## Overview of mean nearest-neighbour distance and surface energy in films that contain tungsten

Each row below is one of 16 films that contain tungsten, with its mean nearest-neighbour distance and surface energy as calculated by UPET 0.3.1 using PET-OMat-S.

```
crystal           crystal structure    film  mean nearest-neighbour distance (Å)  surface energy (J/m²)
NbW3(010)                      Cmmm   6.7 Å                                 2.72                  2.994
TiW4(100)                      C2/m  19.4 Å                                 2.67                  3.347
TaW6(10-10)                     R-3   6.8 Å                                 2.65                  3.291
RuW(11-20)                     R-3m   8.3 Å                                 2.62                  2.657
Tl2WCl6(110)                  Fm-3m  10.7 Å                                 2.59                  0.047
W2Mo(010)                      Fmmm   4.5 Å                                 2.59                  2.907
WMo(001)                       Imma   4.4 Å                                 2.57                  2.839
W2MoSi6(100)                   C2/m  11.7 Å                                 2.56                  2.214
Ta2WSi6(001)                   C222  19.6 Å                                 2.56                  1.903
Mn2WSn(110)                 Heusler   8.6 Å                                 2.56                  1.664
Ni2WMo2(100)                   C2/m   7.9 Å                                 2.56                  2.717
CoNiW2(110)                    Pmmm   8.7 Å                                 2.55                  2.508
WP2(010)                       C2/m   6.3 Å                                 2.37                  1.678
TiAl2W3C2(11-20)               P3m1   6.0 Å                                 2.20                  2.499
BaWO4(110)                 I4_1/amd  11.3 Å                                 1.96                  0.357
RuWO4(100)                  P-42_1m   9.5 Å                                 1.94                  1.503
```

The highest surface energy in this set belongs to TiW4(100) (3.347 J/m²). The lowest belongs to Tl2WCl6(110) (0.047 J/m²). As a rule of thumb for this set, the higher the surface energy, the larger the mean nearest-neighbour distance, with some exceptions. The trend does not hold for TiAl2W3C2(11-20) and Tl2WCl6(110). TiAl2W3C2(11-20) has a higher surface energy than Tl2WCl6(110) (2.499 J/m² and 0.047 J/m²). Its mean nearest-neighbour distance of 2.20 Å is still smaller than the 2.59 Å of Tl2WCl6(110).